## Crystals of space group I4mm and their bulk modulus, transverse speed of sound and Poisson's ratio

Each row of the table is one of 14 crystals of space group I4mm. The columns give the bulk modulus, transverse speed of sound and Poisson's ratio. These are results of PBEsol calculations in the unnamed plane-wave code.

```
crystal         bulk modulus (GPa)  transverse speed of sound (km/s)  Poisson's ratio
ZrTaCu                       149.0                               1.7            0.395
ScIrSi3                      138.7                               2.5            0.362
Ta4Se3SN4                    203.7                               2.4            0.356
Ta4SeS3N4                    216.6                               2.6            0.354
AlNiPt                       207.1                               2.5            0.340
TaWGe                        223.3                               2.3            0.338
BaZn3Ga                       52.9                               1.9            0.313
ZrHfCu                       124.4                               2.3            0.307
TiAlIr                       177.0                               2.8            0.303
AlCoCu                       175.2                               3.4            0.300
TiAlCu                       133.6                               3.5            0.282
Ti2MoCN2                     303.6                               4.9            0.275
Ba3SrNb2Al2O12               170.1                               4.2            0.236
HfTaNbC3                     303.9                               4.3            0.211
```

No crystal in the table has a Poisson's ratio above that of ZrTaCu, which is 0.395. No crystal has one below that of HfTaNbC3, which is 0.211. Compare the Poisson's ratio with the transverse speed of sound. Where the Poisson's ratio is higher, the transverse speed of sound tends to be lower. Not every pair follows the trend. For ScIrSi3, the Poisson's ratio is 0.362 and the transverse speed of sound is 2.5 km/s. For BaZn3Ga, they are 0.313 and 1.9 km/s. So ScIrSi3 has the higher Poisson's ratio but the higher transverse speed of sound.